For 13 crystals that contain chlorine, the band gap and density were computed at the r2SCAN+D3(BJ) level with VASP. The results are collected in the table. No calculation is required for the mean atomic mass, which is determined by the formula.

\begin{tabular}{lrrrr}
\hline
crystal & structure & mean atomic mass (u) & band gap (eV) & density (g/cm³) \\
\hline
Y2Bi2NCl & P3m1 & 108 & 0.000 & 7.3 \\
CuBiSCl2 & Cmcm & 75 & 0.803 & 5.8 \\
NaAgICl & P4/mmm & 73 & 0.763 & 4.7 \\
ZnCdBr2Cl2 & Cm & 68 & 3.752 & 4.5 \\
YTaP2Cl2 & P-6m2 & 67 & 0.000 & 5.4 \\
La2SeCl2F2 & R-3m & 67 & 3.067 & 4.9 \\
YCl & R-3m & 62 & 0.000 & 3.7 \\
ZrCl3 & P6\_3/mcm & 49 & 0.000 & 3.1 \\
NbS2Cl2 & C2/m & 46 & 1.670 & 3.5 \\
MgZnCl4 & P-4m2 & 39 & 4.835 & 2.6 \\
MgCl2 & R-3m & 32 & 6.479 & 2.4 \\
BeCl2 & CdI2 type & 27 & 6.487 & 2.6 \\
LiCl & wurtzite & 21 & 6.771 & 1.8 \\
\hline
\end{tabular}

Where the density is higher, the mean atomic mass is, as a rule, higher too. This tendency is not followed by YTaP2Cl2 and NaAgICl. Although YTaP2Cl2 has the higher density (5.4 g/cm³ against 4.7 g/cm³), its mean atomic mass is lower (67 u against 73 u). That NaAgICl is less dense than YTaP2Cl2 in spite of its heavier atoms is due to the space those atoms occupy. The volume per atom is 25.87 Å³, compared with 20.63 Å³ for YTaP2Cl2, and since density is the mean atomic mass divided by the volume per atom, this is sufficient to make NaAgICl the less dense crystal.